# Summary of mean nearest-neighbour distance and surface energy for films that contain titanium

Listed below are 16 films that contain titanium together with their mean nearest-neighbour distance and surface energy. These values were obtained from MACE-MPA-0 calculations in MACE.

```
crystal         crystal structure    film  mean nearest-neighbour distance (Å)  surface energy (J/m²)
Zr2HfTiN2(010)               Amm2  11.4 Å                                2.163                   1.99
TiSi(010)                    Cmmm  14.6 Å                                2.609                   1.22
TiSb2(101)                 I4/mcm  11.0 Å                                2.823                   0.81
TiSi2(010)                   Immm   8.5 Å                                2.581                   1.95
TiO2(100)                    Pbcn   6.8 Å                                1.856                   0.99
TiNiGe(110)          half-Heusler   7.9 Å                                2.379                   1.82
HfTiO4(100)                  C2/m  10.1 Å                                1.952                   0.89
TiW(100)                     Cmmm   6.3 Å                                2.680                   2.52
TiRuO4(110)                I4_1md   9.3 Å                                1.891                   0.92
TiNbSi4(110)                 F222   6.2 Å                                2.500                   2.28
TiGaSb(100)                  Fdd2   5.3 Å                                2.676                   0.61
TiVCN(11-20)                  R3m   4.4 Å                                2.006                   2.74
Ti2AlN(11-20)            P6_3/mmc   7.4 Å                                2.195                   2.18
CeTiS2(11-20)                R-3m   5.6 Å                                2.505                   0.73
TiTa2Si6(001)                C222  13.1 Å                                2.569                   1.98
ZrTiO4(001)                  P2_1  15.2 Å                                1.986                   2.08
```

At 2.74 J/m², the surface energy of TiVCN(11-20) is the highest in this set. That of TiGaSb(100), at 0.61 J/m², is the lowest. The mean nearest-neighbour distance and the surface energy of these crystals do not appear to be related in any clear way. The 3 crystals that contain nitrogen have a mean surface energy of 2.30 J/m², compared with 1.45 J/m² for the remaining crystals. The mean nearest-neighbour distance is nearly the same for TiNbSi4(110) and CeTiS2(11-20) (2.500 Å and 2.505 Å), but their surface energies differ clearly, at 2.28 J/m² and 0.73 J/m².